Calculated values of minimum direct gaps for crystals that contain indium

Using VASP 6.6.1 with HSE06, the minimum direct gaps were calculated for 13 crystals that contain indium, and the table below presents them side by side. Before these calculations, the crystal structures had been relaxed with a different method, namely r2SCAN. The mean atomic mass given in the table is not a result of the calculations but follows directly from the chemical formula.

| crystal | structure | minimum direct gap (eV) | mean atomic mass (u) |
|---|---|---|---|
| ScGaIn2O6 | P-6m2 | 3.680 | 44.03 |
| InAlN2 | Pna2_1 | 2.792 | 42.45 |
| Sc4InN5 | I4/m | 2.527 | 36.47 |
| Ba4Y2ScInSe10 | Cm | 2.375 | 93.15 |
| AlIn3N4 | C2/m | 2.258 | 53.43 |
| InAlN2 | Pmn2_1 | 2.220 | 42.45 |
| Al3In2As3P2 | R3m | 1.666 | 59.73 |
| In5AsP4 | R3m | 1.054 | 77.29 |
| In3AsP2 | I-4m2 | 1.022 | 80.22 |
| In5BN6 | P3m1 | 0.776 | 55.75 |
| In3As2P | Cmc2_1 | 0.753 | 87.55 |
| GaIn4Sb4P | Cm | 0.372 | 104.70 |
| GaIn4Sb3As2 | Cm | 0.201 | 104.41 |

A general trend links the two properties, in that a higher mean atomic mass usually comes with a smaller minimum direct gap. Compare Ba4Y2ScInSe10 with In5BN6: Ba4Y2ScInSe10 has the higher mean atomic mass, 93.15 u against 55.75 u, while its minimum direct gap of 2.375 eV is larger than the 0.776 eV of In5BN6. The two ends of the table in minimum direct gap are ScGaIn2O6, with 3.680 eV, and GaIn4Sb3As2, with 0.201 eV, the former having the largest minimum direct gap and the latter the smallest minimum direct gap. Averaged over the 3 crystals that contain scandium, the minimum direct gap comes to 2.861 eV. The remaining crystals give a mean of 1.311 eV.